The following values of the density and mean nearest-neighbour distance refer to 7 crystals of space group P-4m2 and were obtained from SevenNet-0 calculations performed with SevenNet 0.13.0. Unlike the other columns, the mean atomic mass is obtained from the formula alone and not from the calculations.

```
crystal  mean atomic mass (u)  density (g/cm³)  mean nearest-neighbour distance (Å)
CuGeP2                  49.53             4.29                                 2.30
Zn2SeS                  60.45             4.59                                 2.40
InAlSb2                 96.33             4.80                                 2.76
TiGeO4                  30.75             4.94                                 1.86
Cu2ICl                  72.36             5.07                                 2.44
Pb2SeS                 131.36             5.74                                 2.88
GaInN2                  53.14             6.38                                 2.04
```

For most pairs of crystals in the table, the one with the larger mean nearest-neighbour distance also has the higher mean atomic mass. One departure from this pattern concerns CuGeP2 and GaInN2. The mean nearest-neighbour distance of CuGeP2 is larger (2.30 Å against 2.04 Å), while its mean atomic mass is lower (49.53 u against 53.14 u). The largest mean nearest-neighbour distance in the table belongs to Pb2SeS (2.88 Å), the smallest to TiGeO4 (1.86 Å).